Here are 10 films that contain nickel with their work function and density of states near the Fermi level. The values come from PBE calculations run in GPAW.

\begin{tabular}{lrrrr}
\hline
crystal & crystal structure & film & work function (eV) & DOS within 0.2 eV of the Fermi level (states/eV per atom) \\
\hline
VNiF(11-20) & R3m & 5.2 Å & 4.2 & 0.8 \\
Ni2PdGe3(010) & – & 10 Å, Pd at the surface & 4.6 & 0.3 \\
TaAl2Ni(100) & I-4m2 & 5.7 Å & 4.3 & 0.7 \\
Ni3Bi2As4(111) & – & 10 Å, Bi at the surface & 4.0 & 0.7 \\
YAlNi(10-10) & P-62m & 6.0 Å & 2.9 & 0.9 \\
NiCu(11-20) & R-3m & 6.3 Å & 4.5 & 1.1 \\
CoNiRu(11-20) & P3m1 & 5.2 Å & 4.5 & 1.7 \\
Ni2Au5Pd3(11-20) & – & 7 Å, Ni at the surface & 4.9 & 0.8 \\
NiCu5(100) & C2/m & 11.4 Å & 4.5 & 0.4 \\
Al3Ni2(0001) & P-3m1 & 14.7 Å & 4.3 & 0.3 \\
\hline
\end{tabular}

The work function runs from 2.9 eV for YAlNi(10-10) up to 4.9 eV for Ni2Au5Pd3(11-20). Within this table, knowing the work function doesn't help much in guessing the density of states near the Fermi level. Averaged over the 3 crystals that contain aluminium, the work function is 3.8 eV. For the rest it is 4.5 eV.